# Band gaps of crystals of three elements

For 15 crystals of three elements, band gaps were calculated with G0W0@PBE using ABINIT. The results are listed below. Crystal structures were relaxed beforehand with r2SCAN. The mean atomic mass needs no calculation. It is fixed by the formula.

| crystal | structure | mean atomic mass (u) | band gap (eV) |
|---|---|---|---|
| CaTiO3 | Amm2 | 27 | 4.02 |
| CaTiO3 | P4mm | 27 | 4.01 |
| TiGeO3 | Amm2 | 34 | 3.72 |
| CaZrO3 | cubic perovskite | 36 | 4.92 |
| ZrGeO4 | Cmmm | 38 | 2.84 |
| Sc3C2Br | P-3m1 | 40 | 0.96 |
| Y2PF3 | Cmmm | 44 | 2.54 |
| BaTiO3 | P4mm | 47 | 3.27 |
| BaTiO3 | Amm2 | 47 | 3.69 |
| ScTaO4 | Cmmm | 48 | 4.09 |
| ScTaO4 | P-4m2 | 48 | 3.98 |
| Li2IBr | P4/mmm | 55 | 6.20 |
| ScNiSb | half-Heusler | 75 | 0.76 |
| PbBrCl | Cmmm | 108 | 3.89 |
| CsAu3Te2 | P-3m1 | 163 | 2.71 |

Across these crystals, mean atomic mass and band gap vary without a clear connection. The largest band gap in the table belongs to Li2IBr at 6.20 eV, the smallest to ScNiSb at 0.76 eV.